**Screening of crystals that contain selenium: band gap, density, shortest interatomic distance and width of the top valence band**

This table reports calculated band gap, density, shortest interatomic distance and width of the top valence band for 13 crystals that contain selenium. All values come from PBEsol calculations performed in the unnamed code.

```
crystal                 band gap (eV)  density (g/cm³)  shortest distance (Å)  top valence band width (eV)
BeSe (zinc blende)                2.5              4.3                   2.22                          3.4
SiSe2 (Ibam)                      1.6              3.6                   2.29                          0.8
Ga2Se3 (Cc)                       1.1              5.1                   2.34                          0.9
GaCuSe2 (chalcopyrite)            0.1              5.6                   2.38                          1.0
GaAgSe2 (chalcopyrite)            0.2              5.7                   2.43                          1.0
MoSe2 (2H-MoS2 type)              0.5              7.6                   2.50                          1.5
WSe2 (2H-MoS2 type)               0.7             10.1                   2.51                          1.6
GeSe (GeS type)                   0.1              6.0                   2.56                          2.0
CdIn2Se4 (P-42m)                  0.9              5.5                   2.61                          0.8
CdSe (zinc blende)                0.5              5.7                   2.63                          2.2
MgSe (rock salt)                  1.8              4.2                   2.73                          2.6
SnSe (GeS type)                   0.2              6.7                   2.73                          1.9
K2Se (antifluorite)               2.1              2.4                   3.29                          0.2
```

An inverse relation between band gap and density is apparent. Crystals whose band gap is larger generally have a lower density, though not in every case. WSe2 and GaCuSe2 go against this tendency. WSe2 has the larger band gap of the two (0.7 eV against 0.1 eV). Yet its density is higher: 10.1 g/cm³ against 5.6 g/cm³. The density ranges from 2.4 g/cm³ for K2Se to 10.1 g/cm³ for WSe2.

Calculations with PBEsol generally underestimate band gaps compared with measurement.